### Volume per atom and density across elemental crystals

For 14 elemental crystals, the volume per atom and density given below were calculated at the PBEsol+D3(BJ) level using VASP.

| crystal | structure | volume per atom (Å³) | density (g/cm³) |
|---|---|---|---|
| Re | P6_3/mmc | 14.3 | 21.7 |
| Pb | fcc | 28.5 | 12.1 |
| Sn | Immm | 25.1 | 7.9 |
| C | C2/m | 8.6 | 2.3 |
| Ge | I4_1/amd | 17.7 | 6.8 |
| Te | R-3m | 29.6 | 7.1 |
| Na | I4/mmm | 32.7 | 1.2 |
| Tl | hcp | 27.0 | 12.6 |
| C | diamond | 5.6 | 3.6 |
| Rh | hcp | 13.2 | 12.9 |
| I | bcc | 31.2 | 6.8 |
| Li | P6_3/mmc | 18.2 | 0.6 |
| Cl | Cmce | 24.0 | 2.5 |
| Ge | P4_32_12 | 19.5 | 6.2 |

Of all entries, the volume per atom is largest for Na, at 32.7 Å³, and smallest for C (diamond), at 5.6 Å³. No clear relation between volume per atom and density is evident in this table. For reference, density is the ratio of mean atomic mass to volume per atom. Expressed in u and Å³, this ratio is converted to g/cm³ by a factor of 1.6605.